Calculations with r2SCAN in VASP 6.6.1 supply the densities of 9 crystals that contain lead, and these values make up the table below. It should be kept in mind that the mean atomic mass follows from the formula alone and is not a computed result.

| crystal | structure | mean atomic mass (u) | density (g/cm³) |
|---|---|---|---|
| HgPbTeSe | Pmm2 | 154 | 6.74 |
| Ca6SnPbO2 | Fm-3m | 60 | 4.38 |
| CdSiPb | P6_3/mmc | 116 | 8.13 |
| Mg4PbTe4Se | R3m | 89 | 4.32 |
| Sn3Pb3Te5S | Pmmm | 137 | 7.04 |
| Si3Pb | P2/m | 73 | 5.01 |
| HgPb2 | I4/mcm | 205 | 11.66 |
| SiGe2Sn4Pb | Pm | 107 | 5.80 |
| Cs3CdPb2F9 | P-3m1 | 73 | 5.80 |

Of the crystals in the table, HgPb2 has the highest density, at 11.66 g/cm³, and Mg4PbTe4Se the lowest, at 4.32 g/cm³. A general tendency may be observed here: the higher the mean atomic mass, the higher, as a rule, the density.

One exception is HgPbTeSe. Its mean atomic mass of 154 u exceeds the 116 u of CdSiPb, while its density, at 6.74 g/cm³, is lower than that of CdSiPb, at 8.13 g/cm³. Density is the mean atomic mass divided by the volume per atom. For HgPbTeSe the mean atomic mass is larger than for CdSiPb, but the volume per atom is also larger, 37.8 Å³ against 23.7 Å³, and by enough to make HgPbTeSe the less dense crystal.